This screening covers 16 crystals of space group P3m1. For each crystal, the volume per atom and maximum zone-centre phonon frequency without LO shift were computed at the r2SCAN level using the unnamed plane-wave code.

| crystal | volume per atom (Å³) | max. phonon at Γ, no LO shift (cm⁻¹) |
|---|---|---|
| MgCd2Te3 | 34.757 | 257 |
| TiNbGe | 17.453 | 275 |
| Cd3HgS4 | 25.562 | 293 |
| Zn3Te2S | 25.487 | 301 |
| TiAl2Rh | 15.308 | 351 |
| AlGaSbAs | 25.896 | 364 |
| Si3Ge9Sn4 | 25.204 | 385 |
| Si3Ge5 | 21.647 | 410 |
| Mg8Se3S5 | 23.992 | 415 |
| TaWMoP3 | 14.856 | 428 |
| TaNbSi | 17.634 | 429 |
| AlIn2P3 | 23.928 | 434 |
| Al3PN2 | 13.265 | 732 |
| B3SbAsP | 14.446 | 760 |
| Al5InN6 | 11.210 | 868 |
| GaBPN | 11.789 | 868 |

Crystals with a larger volume per atom tend to have a lower maximum zone-centre phonon frequency without LO shift. The trend is not strict. The trend does not hold for Si3Ge9Sn4 and TiNbGe. Si3Ge9Sn4 has a larger volume per atom than TiNbGe (25.204 Å³ and 17.453 Å³). Its maximum zone-centre phonon frequency without LO shift of 385 cm⁻¹ is still higher than the 275 cm⁻¹ of TiNbGe. Splitting the table helps here. The 3 crystals that contain nitrogen average 12.088 Å³ in volume per atom, and the rest average 22.013 Å³.